Data set on films that contain titanium, with mean nearest-neighbour distance, surface energy and work function

The table lists mean nearest-neighbour distance, surface energy and work function for 9 films that contain titanium, all calculated with r2SCAN in VASP.

```
crystal,crystal structure,film,mean nearest-neighbour distance (Å),surface energy (J/m²),work function (eV)
ZrTiN2(11-20),R-3m,9.3 Å,2.0964,2.7,2.585
ZrTi4N5(001),Immm,22.8 Å,2.0943,2.9,2.853
Ti3CN2(001),I4/mmm,12.7 Å,2.0932,1.3,2.881
TiTaC(11-20),P3m1,6.1 Å,2.0711,3.2,3.317
ZrTiSi3Ge(100),C2,6.5 Å,2.5340,1.6,4.132
TiSb2(101),I4/mcm,8.7 Å,2.7923,0.9,4.192
Ti2AlCu(110),Pmmm,6.9 Å,2.6579,1.9,4.325
TiAlCoCu(110),Pmm2,6.5 Å,2.3970,1.6,4.447
TiW3(100),C2/m,8.9 Å,2.6789,3.2,4.838
```

Where the work function was larger, the mean nearest-neighbour distance was mostly larger too. The comparison of TiTaC(11-20) with ZrTiN2(11-20) ran the other way. With 3.317 eV against 2.585 eV, TiTaC(11-20) had the larger work function, yet its mean nearest-neighbour distance of 2.0711 Å was smaller than the 2.0964 Å of ZrTiN2(11-20). Likewise, TiAlCoCu(110) had a larger work function than TiSb2(101) (4.447 eV against 4.192 eV), while the mean nearest-neighbour distance of TiAlCoCu(110) (2.3970 Å) was smaller than that of TiSb2(101) (2.7923 Å). In mean nearest-neighbour distance, the table spanned 2.0711 Å (TiTaC(11-20)) to 2.7923 Å (TiSb2(101)).